Crystals of space group R3m: calculated degree of spin polarisation near the Fermi level and maximum atomic spin moment

Calculations with r2SCAN in VASP 6.6.1 provide the degree of spin polarisation near the Fermi level and maximum atomic spin moment of the 16 crystals of space group R3m compiled below. The calculations used structures previously relaxed with PBEsol. Mean atomic masses were determined from the formulas and are not computed results.

```
crystal     degree of spin polarisation (%)  max. spin moment of an atom (μB)  mean atomic mass (u)
TiCrCN                                   47                              2.44                  31.5
YZnFeO4                                  30                              4.06                  39.2
NbCrSiC                                  15                              2.06                  46.2
TaMnB4                                   51                              2.26                  46.5
LuZnFeO4                                 39                              4.05                  51.5
NaTiIN                                   88                              0.86                  52.9
CrCdS2                                  100                              3.66                  57.1
MnCo3Ni                                  56                              2.84                  58.1
CdCoS2                                   24                              2.38                  58.9
HfVSiC                                    9                              0.74                  67.4
FeBiS3                                    4                              2.76                  72.2
Hf4CrCN4                                  9                              2.38                  83.4
Co2Ni2Pt                                 74                              1.99                  86.1
Mn2NiPdSb2                               43                              4.04                  86.4
MnHgSeS                                   7                              3.04                  91.6
Mn2NiAuSb2                               88                              4.19                 101.5
```

Sorting the crystals by maximum atomic spin moment does not produce any clear ordering in degree of spin polarisation near the Fermi level. A mean degree of spin polarisation near the Fermi level of 20 % is found for the 4 crystals that contain carbon, against 50 % for the rest. Among the entries, the highest degree of spin polarisation near the Fermi level belongs to CrCdS2, at 100 %, and the lowest to FeBiS3, at 4 %.